### Calculated lattice parameter c, bulk modulus and density for crystals of space group P6/mmm that contain hydrogen

For this exercise we calculated the lattice parameter c, bulk modulus and density of 6 crystals of space group P6/mmm that contain hydrogen with PBEsol, using the unnamed plane-wave code, and collected the results in the table.

\begin{tabular}{lrrr}
\hline
crystal & c (Å) & bulk modulus (GPa) & density (g/cm³) \\
\hline
LaH2F & 4.61 & 59.4 & 3.9 \\
ThV2H2 & 4.03 & 125.8 & 9.1 \\
ThCu2H2 & 3.82 & 127.5 & 10.1 \\
ThPd2H2 & 3.58 & 147.0 & 11.2 \\
ThNi2H2 & 3.49 & 148.7 & 10.6 \\
ThCo2H2 & 3.63 & 161.2 & 10.8 \\
\hline
\end{tabular}

Crystals with a higher density mostly have a higher bulk modulus as well, although this is a tendency rather than a strict rule. A counterexample is found in ThPd2H2 and ThNi2H2: 11.2 g/cm³ against 10.6 g/cm³ in density, so ThPd2H2 has the higher density, but 147.0 GPa against 148.7 GPa in bulk modulus, so its bulk modulus is lower. The density is highest for ThPd2H2, at 11.2 g/cm³, and lowest for LaH2F, at 3.9 g/cm³.